The table below lists the band gap and effective electron mass of 7 crystals of three elements, all calculated with r2SCAN+rVV10 in VASP.

\begin{tabular}{lrr}
\hline
crystal & band gap (eV) & electron mass (mₑ) \\
\hline
HfSiC2 (P6\_3mc) & 1.319 & 0.53 \\
Ag2WSe4 (I-42m) & 1.163 & 1.23 \\
CrH2O2 (Cmc2\_1) & 1.144 & 0.59 \\
VCoSi (half-Heusler) & 0.807 & 0.38 \\
TaGaC2 (P6\_3mc) & 0.775 & 0.41 \\
Ag2ClF (P4/mmm) & 0.558 & 0.34 \\
Ge2Sb2S5 (P-3m1) & 0.532 & 0.24 \\
\hline
\end{tabular}

Among these crystals, HfSiC2 has the largest band gap, 1.319 eV, and Ge2Sb2S5 the smallest band gap, 0.532 eV. Crystals with a larger band gap tend to have a larger effective electron mass as well. This does not hold for HfSiC2 compared with Ag2WSe4. With a larger band gap, 1.319 eV versus 1.163 eV, HfSiC2 nonetheless has a smaller effective electron mass, 0.53 mₑ versus 1.23 mₑ. Close agreement in band gap between Ag2WSe4 (1.163 eV) and CrH2O2 (1.144 eV) is not matched by their effective electron mass, which is 1.23 mₑ and 0.59 mₑ.